## Density of states near the Fermi level and work function for a set of films with (110) faces

The table lists the density of states near the Fermi level and work function of 10 films with (110) faces, calculated with PBEsol in CP2K. The crystal structures had been relaxed beforehand with PBE.

```
crystal          crystal structure                     film  DOS within 0.2 eV of the Fermi level (states/eV per atom)  work function (eV)
Pd(110)                          –  12 Å, Pd at the surface                                                       2.32                4.94
TaV4(110)                     C2/m                    8.1 Å                                                       1.45                4.36
IrRu(110)                   P4/mmm                    5.7 Å                                                       1.40                5.38
IrMo(110)                     Pmma                   10.6 Å                                                       0.89                4.64
TaB(110)                         –  11 Å, Ta at the surface                                                       0.54                4.49
AlNi(110)                CsCl type                   10.2 Å                                                       0.51                4.98
HfN(110)                 rock salt                   12.8 Å                                                       0.48                3.73
ZrTiSi2Ge2(110)               F222                    4.4 Å                                                       0.47                3.84
Hf2Ta5B7(110)                    –  11 Å, Hf at the surface                                                       0.45                3.79
TiN(110)                 rock salt                    9.0 Å                                                       0.39                3.15
```

At 2.32 states/eV per atom, the density of states near the Fermi level of Pd(110) is the highest in the set. That of TiN(110), 0.39 states/eV per atom, is the lowest. In most cases, a higher density of states near the Fermi level goes with a larger work function. TaV4(110) and AlNi(110) run against this tendency: TaV4(110) has the higher density of states near the Fermi level (1.45 states/eV per atom against 0.51 states/eV per atom), yet its work function is smaller (4.36 eV against 4.98 eV). One more deviation occurs between Pd(110) and IrRu(110). Despite the higher density of states near the Fermi level of Pd(110) (2.32 states/eV per atom, compared with 1.40 states/eV per atom for IrRu(110)), its work function is smaller: 4.94 eV against 5.38 eV.